# Calculated volume per atom and density of crystals that contain zirconium

The chgnet package calculations with CHGNet 0.3.0 give the volume per atom and density listed here for 8 crystals that contain zirconium.

| crystal | volume per atom (Å³) | density (g/cm³) |
|---|---|---|
| ZrSi2O6 (C222) | 17.6 | 2.6 |
| Zr2CoNiSi4 (Pm) | 14.9 | 5.7 |
| Ca6ZrO8 (Fm-3m) | 14.9 | 3.4 |
| ZrBeSi (P6_3/mmc) | 14.8 | 4.8 |
| ZrTiPb2O6 (R3m) | 14.1 | 7.7 |
| ZrSi5N8 (Pm) | 11.8 | 3.5 |
| ZrNb3CN3 (Pm) | 11.4 | 7.7 |
| ZrWMo4N6 (P3m1) | 10.6 | 9.7 |

Crystals with a larger volume per atom mostly have a lower density. The trend fails for Zr2CoNiSi4 against ZrSi5N8. Volume per atom: 14.9 Å³ and 11.8 Å³. Density: 5.7 g/cm³ and 3.5 g/cm³. So Zr2CoNiSi4 has the larger volume per atom, yet its density is higher.

Zr2CoNiSi4 is denser than ZrSi5N8 because its atoms are heavier on average (51.6 u against 24.6 u). This more than offsets its larger volume per atom. Mean volume per atom: 11.3 Å³ for the 3 crystals that contain nitrogen, 15.3 Å³ for the rest. ZrSi2O6 has the largest volume per atom in the table, 17.6 Å³, and ZrWMo4N6 the smallest, 10.6 Å³.